The table lists band gaps for 10 crystals of space group P-43m, calculated at the G0W0@r2SCAN level with VASP. The underlying crystal structures were obtained by relaxation with r2SCAN. The mean atomic mass requires no calculation beyond the formula.

| crystal | band gap (eV) | mean atomic mass (u) |
|---|---|---|
| HgPb3S4 | 0.74 | 118.8 |
| Al3GaSb4 | 1.21 | 79.7 |
| Hg3PbS4 | 1.26 | 117.2 |
| GaAl3As4 | 2.04 | 56.3 |
| BeCd3Se4 | 2.26 | 82.8 |
| Be3CdSe4 | 3.93 | 56.9 |
| MgBe3Se4 | 4.15 | 45.9 |
| Mg3BeSe4 | 4.45 | 49.7 |
| GaAl3N4 | 4.92 | 25.8 |
| CuBC4N4 | 5.17 | 17.8 |

A higher mean atomic mass tends to go with a smaller band gap. An exception is Hg3PbS4: its mean atomic mass is higher than that of Al3GaSb4 (117.2 u against 79.7 u), yet its band gap is larger (1.26 eV against 1.21 eV). The band gap is largest for CuBC4N4, at 5.17 eV, and smallest for HgPb3S4, at 0.74 eV. Similar mean atomic mass (56.3 u for GaAl3As4, 56.9 u for Be3CdSe4) does not imply similar band gap here: 2.04 eV against 3.93 eV.